### Crystals of space group I4mm, computed formation energies

For 8 crystals of space group I4mm, formation energies were calculated with PBE, using SIESTA. The results are tabulated below. The mean atomic mass column comes from the chemical formula, not from the calculations.

```
crystal       mean atomic mass (u)  formation energy (eV/atom)
La4Zn8AsP3C4                 64.73                     −0.2613
AlCoCu                       49.82                     −0.1776
VCoRuSi6                     42.16                     −0.2565
Sc4Al2InN7                   31.90                     −1.4869
LiYZn6P5                     49.46                     −0.2871
La4Zn8As3PC4                 69.12                     −0.2426
SrLaInO4                     57.91                     −2.5212
PdPt3Si4                    100.50                     −0.5819
```

No clear link between mean atomic mass and formation energy appears in these data. At the top of the formation energy range is AlCoCu with −0.1776 eV/atom. At the bottom is SrLaInO4 with −2.5212 eV/atom. The 3 crystals that contain phosphorus have a mean formation energy of −0.2637 eV/atom. The others average −1.0048 eV/atom. Not all of these crystals are known to be makeable. Some are purely hypothetical, and these calculations cannot tell which can be made.